## Crystals that contain zirconium: band gaps

The band gaps given here for 14 crystals that contain zirconium were calculated, with HSE06+D3(BJ) as the method and VASP 6.6.1 as the code. Before these calculations, the structures had been relaxed with r2SCAN+D3(BJ). No calculation was needed for the mean atomic mass, which is given by the formula.

```json
[
  {"crystal": "ZrTe3", "structure": "P2_1/m", "band gap (eV)": 0.00, "mean atomic mass (u)": 119},
  {"crystal": "Zr2Te5S", "structure": "Pm", "band gap (eV)": 0.00, "mean atomic mass (u)": 107},
  {"crystal": "ZrHfTaS6", "structure": "Cm", "band gap (eV)": 0.00, "mean atomic mass (u)": 71},
  {"crystal": "ZrTe2S", "structure": "P2_1/m", "band gap (eV)": 0.00, "mean atomic mass (u)": 95},
  {"crystal": "ZrSn3Te8", "structure": "Cm", "band gap (eV)": 0.00, "mean atomic mass (u)": 122},
  {"crystal": "Zr3SnS8", "structure": "Cm", "band gap (eV)": 0.89, "mean atomic mass (u)": 54},
  {"crystal": "ZrSnS4", "structure": "Cm", "band gap (eV)": 0.95, "mean atomic mass (u)": 56},
  {"crystal": "ZrSe2", "structure": "R-3m", "band gap (eV)": 0.96, "mean atomic mass (u)": 83},
  {"crystal": "ZrSe2", "structure": "CdI2 type", "band gap (eV)": 0.97, "mean atomic mass (u)": 83},
  {"crystal": "ZrSn3S8", "structure": "Cm", "band gap (eV)": 1.10, "mean atomic mass (u)": 59},
  {"crystal": "ZrSeS", "structure": "P2/m", "band gap (eV)": 1.16, "mean atomic mass (u)": 67},
  {"crystal": "ZrSeS", "structure": "P3m1", "band gap (eV)": 1.33, "mean atomic mass (u)": 67},
  {"crystal": "ZrS2", "structure": "R-3m", "band gap (eV)": 1.62, "mean atomic mass (u)": 52},
  {"crystal": "ZrS2", "structure": "P6_3mc", "band gap (eV)": 1.77, "mean atomic mass (u)": 52}
]
```

As a rule, the band gap tends to be smaller where the mean atomic mass is higher. An example that does not fit is ZrSeS (P2/m), whose mean atomic mass (67 u) is higher than that of Zr3SnS8 (54 u), although its band gap (1.16 eV) is larger than that of Zr3SnS8 (0.89 eV).